**Computed density of states near the Fermi level, mean nearest-neighbour distance and work function of films with (110) faces**

The table below lists the density of states near the Fermi level, mean nearest-neighbour distance and work function of 13 films with (110) faces. All values were calculated with vdW-DF-C09 in SIESTA 5.4.2.

```json
[
  {"crystal": "LiBi(110)", "crystal structure": "P4/mmm", "film": "16.5 Å", "DOS within 0.2 eV of the Fermi level (states/eV per atom)": 0.3, "mean nearest-neighbour distance (Å)": 3.1123, "work function (eV)": 3.67},
  {"crystal": "Li4Cd2AgHg(110)", "crystal structure": "–", "film": "9 Å, Hg at the surface", "DOS within 0.2 eV of the Fermi level (states/eV per atom)": 0.4, "mean nearest-neighbour distance (Å)": 2.8090, "work function (eV)": 3.29},
  {"crystal": "Li2CdAg(110)", "crystal structure": "–", "film": "9 Å, Ag at the surface", "DOS within 0.2 eV of the Fermi level (states/eV per atom)": 0.5, "mean nearest-neighbour distance (Å)": 2.7584, "work function (eV)": 3.42},
  {"crystal": "Li4Cd2AgAu(110)", "crystal structure": "–", "film": "9 Å, Au at the surface", "DOS within 0.2 eV of the Fermi level (states/eV per atom)": 0.5, "mean nearest-neighbour distance (Å)": 2.7339, "work function (eV)": 3.37},
  {"crystal": "TiNbAl2Ag4(110)", "crystal structure": "–", "film": "8 Å, Nb at the surface", "DOS within 0.2 eV of the Fermi level (states/eV per atom)": 0.8, "mean nearest-neighbour distance (Å)": 2.7157, "work function (eV)": 4.28},
  {"crystal": "TiTaAl2Ag4(110)", "crystal structure": "–", "film": "8 Å, Ta at the surface", "DOS within 0.2 eV of the Fermi level (states/eV per atom)": 0.7, "mean nearest-neighbour distance (Å)": 2.6914, "work function (eV)": 4.37},
  {"crystal": "InNi2Sn(110)", "crystal structure": "Heusler", "film": "9.0 Å", "DOS within 0.2 eV of the Fermi level (states/eV per atom)": 0.6, "mean nearest-neighbour distance (Å)": 2.6484, "work function (eV)": 4.35},
  {"crystal": "Li4Cd2CuAg(110)", "crystal structure": "–", "film": "9 Å, Cu at the surface", "DOS within 0.2 eV of the Fermi level (states/eV per atom)": 0.5, "mean nearest-neighbour distance (Å)": 2.6420, "work function (eV)": 3.28},
  {"crystal": "V(110)", "crystal structure": "bcc", "film": "8.4 Å", "DOS within 0.2 eV of the Fermi level (states/eV per atom)": 1.6, "mean nearest-neighbour distance (Å)": 2.4699, "work function (eV)": 4.49},
  {"crystal": "Ga4Ni3(110)", "crystal structure": "C2/m", "film": "10.9 Å", "DOS within 0.2 eV of the Fermi level (states/eV per atom)": 0.5, "mean nearest-neighbour distance (Å)": 2.3924, "work function (eV)": 4.22},
  {"crystal": "Co5Mo4Si6(110)", "crystal structure": "–", "film": "9 Å, Mo at the surface", "DOS within 0.2 eV of the Fermi level (states/eV per atom)": 0.9, "mean nearest-neighbour distance (Å)": 2.3099, "work function (eV)": 4.78},
  {"crystal": "CoSi2(110)", "crystal structure": "–", "film": "9 Å, Si at the surface", "DOS within 0.2 eV of the Fermi level (states/eV per atom)": 0.6, "mean nearest-neighbour distance (Å)": 2.3060, "work function (eV)": 4.86},
  {"crystal": "V4Co5Si6(110)", "crystal structure": "–", "film": "9 Å, V at the surface", "DOS within 0.2 eV of the Fermi level (states/eV per atom)": 0.7, "mean nearest-neighbour distance (Å)": 2.2965, "work function (eV)": 4.29}
]
```

The density of states near the Fermi level and the work function vary largely in the same direction: a higher density of states near the Fermi level usually coincides with a larger work function. A counterexample is provided by TiNbAl2Ag4(110) and CoSi2(110). With a density of states near the Fermi level of 0.8 states/eV per atom, TiNbAl2Ag4(110) exceeds the 0.6 states/eV per atom of CoSi2(110) in this respect, yet its work function is smaller: 4.28 eV, as opposed to 4.86 eV for CoSi2(110). In the comparison of Li4Cd2CuAg(110) with LiBi(110), the expected relation is again not observed: Li4Cd2CuAg(110) shows the higher density of states near the Fermi level (0.5 states/eV per atom versus 0.3 states/eV per atom), and yet its work function of 3.28 eV is smaller than the value of 3.67 eV for LiBi(110).